### A survey of films with (11-20) faces that contain germanium: computed ionisation energy, electron affinity and band gap

For 10 films with (11-20) faces that contain germanium, the ionisation energy, electron affinity and band gap listed in the table are results of calculations carried out with the unnamed plane-wave code at the r2SCAN level.

```
crystal,crystal structure,film,ionisation energy (eV),electron affinity (eV),band gap (eV)
Ge2Pb3Te5(11-20),–,"11 Å, Ge at the surface",4.761,4.61,0.2
GeSn5C4(11-20),R3m,7.5 Å,4.698,4.16,0.5
MgGeN2(11-20),P3m1,16.0 Å,4.764,3.81,1.0
Si3Ge(11-20),R3m,"15.5 Å, H-capped",4.659,3.62,1.0
GeSn3(11-20),P3m1,"9.1 Å, H-capped",4.805,3.76,1.0
GeSnSeS(11-20),R3m,4.0 Å,5.041,3.67,1.4
SiGe(11-20),P3m1,"6.0 Å, H-capped",4.837,3.08,1.8
Si2Ge3Sn(11-20),P3m1,"4.0 Å, H-capped",5.119,2.82,2.3
ZnGeO3(11-20),R-3,7.5 Å,7.468,4.88,2.6
ZrGe2O6(11-20),P-31m,9.8 Å,7.852,3.63,4.2
```

Of the crystals in the table, ZrGe2O6(11-20) has the largest band gap, at 4.2 eV, while Ge2Pb3Te5(11-20) has the smallest, at 0.2 eV. In most of these crystals a higher ionisation energy is matched by a larger band gap, although this holds as a tendency rather than a rule. A counterexample is provided by Ge2Pb3Te5(11-20), whose ionisation energy is higher than that of Si3Ge(11-20) (4.761 eV against 4.659 eV) while its band gap is smaller (0.2 eV against 1.0 eV).